Calculations with optB88-vdW in SIESTA 5.4.2 gave the volume per atom, band gap and bulk modulus of 7 crystals that contain potassium, which are collected in this table.

```json
[
  {"crystal": "KPbCl3 (cubic perovskite)", "volume per atom (Å³)": 36.5, "band gap (eV)": 2.162, "bulk modulus (GPa)": 25},
  {"crystal": "KBi2 (cubic Laves)", "volume per atom (Å³)": 37.3, "band gap (eV)": 0.000, "bulk modulus (GPa)": 31},
  {"crystal": "KSb2 (cubic Laves)", "volume per atom (Å³)": 33.8, "band gap (eV)": 0.000, "bulk modulus (GPa)": 32},
  {"crystal": "KHgCl3 (cubic perovskite)", "volume per atom (Å³)": 30.2, "band gap (eV)": 0.000, "bulk modulus (GPa)": 34},
  {"crystal": "KAs2 (cubic Laves)", "volume per atom (Å³)": 25.1, "band gap (eV)": 0.000, "bulk modulus (GPa)": 42},
  {"crystal": "K2SrSb2O7 (I4/mmm)", "volume per atom (Å³)": 14.9, "band gap (eV)": 0.000, "bulk modulus (GPa)": 88},
  {"crystal": "KTaO3 (cubic perovskite)", "volume per atom (Å³)": 12.9, "band gap (eV)": 2.033, "bulk modulus (GPa)": 193}
]
```

The largest volume per atom in the table, 37.3 Å³, was found for KBi2. The smallest, 12.9 Å³, was found for KTaO3. In most cases, a higher bulk modulus went with a smaller volume per atom. KBi2 and KPbCl3 went against this. With a bulk modulus of 31 GPa, KBi2 exceeded KPbCl3, at 25 GPa, yet the volume per atom of KBi2 was 37.3 Å³ and thus larger than the 36.5 Å³ of KPbCl3. The series KAs2 25.1 Å³, KSb2 33.8 Å³, KBi2 37.3 Å³ differed in one element only, taken from successive rows of one group. Each step down gave a higher volume per atom.